Calculations with LDA in GPAW provide the mean nearest-neighbour distance and formation energy of the 17 crystals that contain tin gathered in the table below. Unlike the other columns, the mean atomic mass requires no calculation of this kind, since it is fixed by the formula alone.

```
crystal	structure	mean nearest-neighbour distance (Å)	mean atomic mass (u)	formation energy (eV/atom)
MgCdSn2P4	I-4	2.501	62.3	-0.20
Zr4CdSnC2	P-6m2	2.468	77.5	-0.77
Cd2SnS3	P-3m1	2.705	73.3	-0.59
Pd4Ge2SnPb	Cc	2.546	112.1	-0.47
LiMgPtSn	F-43m	2.750	86.3	-0.71
Si6SnPb	R3m	2.426	61.8	0.20
CaSnO3	cubic perovskite	2.149	41.4	-2.45
LuAuSn	half-Heusler	2.811	163.5	-0.89
CdSnSe2	R-3m	2.835	97.3	-0.44
MgCdSnS3	P3m1	2.665	58.6	-0.88
SnS2	CdI2 type	2.555	60.9	-0.53
Ge2SnTe2Se	P3m1	2.823	99.7	-0.20
LiNi2Sn	Heusler	2.531	60.8	-0.32
SnO2	I4_1/amd	2.036	50.2	-1.95
SnPbTeSe	I-4m2	3.032	133.1	-0.36
Cd2GeSnO6	R3	1.977	51.2	-1.75
SnO2	rutile	2.037	50.2	-2.04
```

- The mean nearest-neighbour distance and the mean atomic mass tend to go together: where the mean nearest-neighbour distance is larger, the mean atomic mass is mostly higher as well.
- Compare MgCdSnS3 and Zr4CdSnC2. Although the mean nearest-neighbour distance of MgCdSnS3 is larger (2.665 Å against 2.468 Å), its mean atomic mass (58.6 u) is lower than the 77.5 u of Zr4CdSnC2.
- Although the mean nearest-neighbour distance of Pd4Ge2SnPb (2.546 Å) is close to that of LiNi2Sn (2.531 Å), the two are clearly apart in mean atomic mass, with 112.1 u against 60.8 u.
- The largest mean nearest-neighbour distance in the table belongs to SnPbTeSe and the smallest to Cd2GeSnO6, the two values being 3.032 Å and 1.977 Å.